### The density and lattice parameter a of crystals of space group Fm-3m that contain barium

Here we compare 8 crystals of space group Fm-3m that contain barium by their density and lattice parameter a. The values are not measured but calculated, with LDA in VASP. The mean atomic mass follows from the formula of each crystal and is not among the calculated results.

| crystal | mean atomic mass (u) | density (g/cm³) | a (Å) |
|---|---|---|---|
| Rb3Ba | 98 | 2.3 | 10.452 |
| K3Ba | 64 | 1.7 | 9.970 |
| RbBa3 | 124 | 3.5 | 9.766 |
| KBa3 | 113 | 3.3 | 9.674 |
| Ba3Sr | 125 | 3.9 | 9.449 |
| BaSr3 | 100 | 3.3 | 9.262 |
| Ba2CaMoO6 | 51 | 5.9 | 8.280 |
| Ba2ScNbO6 | 51 | 6.3 | 8.141 |

No crystal in the table exceeds Ba2ScNbO6 in density, which reaches 6.3 g/cm³ there, and none falls below K3Ba, at 1.7 g/cm³. By and large, the lattice parameter a falls as the density rises in this table, so that a higher density usually means a smaller lattice parameter a. The tendency has exceptions. One is RbBa3, which has a higher density than BaSr3 (3.5 g/cm³ against 3.3 g/cm³) but a lattice parameter a of 9.766 Å, larger than the 9.262 Å of BaSr3.

LDA usually gives volumes slightly smaller than measured, and so densities that are slightly too high.